**Band gaps for crystals of two elements**

Calculated band gaps of 15 crystals of two elements are given below. Method: r2SCAN+SOC. Program: the unnamed code. Mean atomic mass: from the formula, not from the calculations.

| crystal | mean atomic mass (u) | band gap (eV) |
|---|---|---|
| LaN (rock salt) | 76 | 0.1 |
| Sb2Te3 (tetradymite) | 125 | 0.1 |
| K2Se (antifluorite) | 52 | 2.5 |
| CoSb3 (skutterudite) | 106 | 0.5 |
| MgTe (rock salt) | 76 | 0.7 |
| CaSb2 (P2_1/m) | 95 | 0.0 |
| ZrO2 (C2/m) | 41 | 5.0 |
| Ta3N5 (Cmcm) | 77 | 1.6 |
| RuAs2 (Pnnm) | 84 | 0.6 |
| TaN (P-62m) | 97 | 0.0 |
| TeO2 (P4_12_12) | 53 | 3.4 |
| RuSb2 (Pnnm) | 115 | 0.2 |
| TlI (CsCl type) | 166 | 1.1 |
| GeO2 (rutile) | 35 | 2.6 |
| InP (wurtzite) | 73 | 1.1 |

The table shows a tendency toward a smaller band gap in crystals with a higher mean atomic mass. Against the tendency: mean atomic mass 166 u for TlI and 76 u for LaN, band gap 1.1 eV and 0.1 eV. The band gap of TlI is thus larger despite its higher mean atomic mass. The 3 crystals that contain oxygen have a mean band gap of 3.7 eV, the others one of 0.7 eV.